# Volume per atom and density of crystals that contain arsenic

The table lists the volume per atom and density of 8 crystals that contain arsenic, as calculated with PBE in the unnamed code. Values of the mean atomic mass derive from the formula rather than from the calculations.

| crystal | mean atomic mass (u) | volume per atom (Å³) | density (g/cm³) |
|---|---|---|---|
| SiAs3 (P6_3/mmc) | 63.21 | 31.31 | 3.4 |
| As3Te (P6/mmm) | 88.09 | 30.59 | 4.8 |
| Sn3As2 (R-3c) | 101.19 | 28.60 | 5.9 |
| Ga2BAs3 (P6/mmm) | 62.50 | 26.84 | 3.9 |
| BeAs3 (P6_3/mmc) | 58.44 | 25.86 | 3.8 |
| SbAs3 (I4/mmm) | 86.63 | 21.93 | 6.6 |
| Si2As (antifluorite) | 43.70 | 19.70 | 3.7 |
| Ga5As2N3 (I-4m2) | 54.05 | 17.13 | 5.2 |

The largest volume per atom in the table is found for SiAs3 (31.31 Å³), the smallest for Ga5As2N3 (17.13 Å³). A tendency is seen for the volume per atom to be larger in crystals whose mean atomic mass is higher. This does not hold for Sn3As2 and SiAs3. The mean atomic mass of Sn3As2 is higher, 101.19 u against 63.21 u, while its volume per atom is smaller, 28.60 Å³ against 31.31 Å³. The mean atomic mass of As3Te (88.09 u) is close to that of SbAs3 (86.63 u), while the volume per atom differs markedly: 30.59 Å³ against 21.93 Å³.